Mean nearest-neighbour distance and density of crystals of three elements, as calculated

Each row is one of 11 crystals of three elements, and the columns give the mean nearest-neighbour distance and density. The numbers are calculated, using PET-OMat-S as implemented in UPET.

```
crystal	mean nearest-neighbour distance (Å)	density (g/cm³)
Al3CoCu (I4mm)	2.5231	5.1
ZnGeB4 (Pmmm)	2.0137	5.1
Mg3Cd2O5 (Immm)	2.1631	5.5
Co2IrSi6 (P-3m1)	2.3210	6.4
Ni2BC (P-1)	1.7915	6.8
TaWTe8 (P422)	2.8507	7.7
FeCoB (Fmmm)	2.1303	7.9
Zr2RuN3 (P-3m1)	2.2198	8.0
Lu2YCd3 (P-3m1)	3.1736	8.5
Cu3AgN (Pm-3m)	2.1315	8.5
Ta2VC2 (R-3m)	2.1463	12.1
```

Sorting by density tells you little about the mean nearest-neighbour distance. The two don't follow each other in any obvious way in this set.